# Maximum atomic spin moment and lattice parameter a of crystals of space group Fm-3m that contain oxygen

This table holds calculated maximum atomic spin moment and lattice parameter a for 10 crystals of space group Fm-3m that contain oxygen. The method was HSE06, and the program was the unnamed code.

| crystal | max. spin moment of an atom (μB) | a (Å) |
|---|---|---|
| Ba2RuBO6 | 1.70 | 7.652 |
| KBaTi2O6 | 0.20 | 7.902 |
| Sr2ScRuO6 | 1.83 | 7.964 |
| Ba2TlRuO6 | 1.84 | 8.302 |
| Sr2TiRuO6 | 1.30 | 7.800 |
| Ca2ScRuO6 | 1.82 | 7.871 |
| Ca2AlRuO6 | 1.78 | 7.557 |
| Ba2TaFeO6 | 4.21 | 8.097 |
| Ba2AlRuO6 | 1.77 | 7.866 |
| Ba2ScRuO6 | 1.82 | 8.111 |

Lattice parameter a ranges from 7.557 Å for Ca2AlRuO6 to 8.302 Å for Ba2TlRuO6. Maximum atomic spin moment and lattice parameter a tend to rise together in this table. The tendency fails for Ca2AlRuO6 and KBaTi2O6: maximum atomic spin moment 1.78 μB against 0.20 μB, lattice parameter a 7.557 Å against 7.902 Å. The crystal with the larger maximum atomic spin moment, Ca2AlRuO6, has the smaller lattice parameter a.